## Elastic constant C11, maximum zone-centre phonon frequency without LO shift and minimum optical phonon frequency of crystals that contain indium

The table lists elastic constant C11, maximum zone-centre phonon frequency without LO shift and minimum optical phonon frequency for 10 crystals that contain indium. All values were calculated with AM05 in SIESTA 5.4.2.

```
crystal,structure,C11 (GPa),"max. phonon at Γ, no LO shift (cm⁻¹)",min. optical phonon at Γ (cm⁻¹)
NaIn2,P6/mmm,48.9,149.0,35.4
InCd2AgSe4,I-42m,64.3,205.4,35.5
AlGaIn2Sb4,P-42m,63.9,300.7,41.7
In4Sb3P,P-43m,65.8,271.9,42.2
AlGaInAs3,P3m1,115.9,363.1,44.9
CaIn2Te4,I-4,57.1,182.4,50.0
InP,wurtzite,110.3,325.3,52.1
InCu2Sb,P-6m2,116.6,244.8,112.6
Y3InN,Pm-3m,187.9,413.6,113.4
In2Ni,antifluorite,150.9,176.9,141.7
```

The elastic constant C11 ranges from 48.9 GPa for NaIn2 to 187.9 GPa for Y3InN. Crystals with a higher minimum optical phonon frequency mostly have a higher elastic constant C11 as well.

Compare CaIn2Te4 with InCd2AgSe4. The minimum optical phonon frequency is 50.0 cm⁻¹ for CaIn2Te4 and 35.5 cm⁻¹ for InCd2AgSe4, so it is higher for CaIn2Te4. The elastic constant C11 is 57.1 GPa for CaIn2Te4 and 64.3 GPa for InCd2AgSe4, which is lower for CaIn2Te4. InCu2Sb and Y3InN have nearly the same minimum optical phonon frequency, 112.6 cm⁻¹ and 113.4 cm⁻¹. Their elastic constant C11 differs clearly, with 116.6 GPa for InCu2Sb and 187.9 GPa for Y3InN.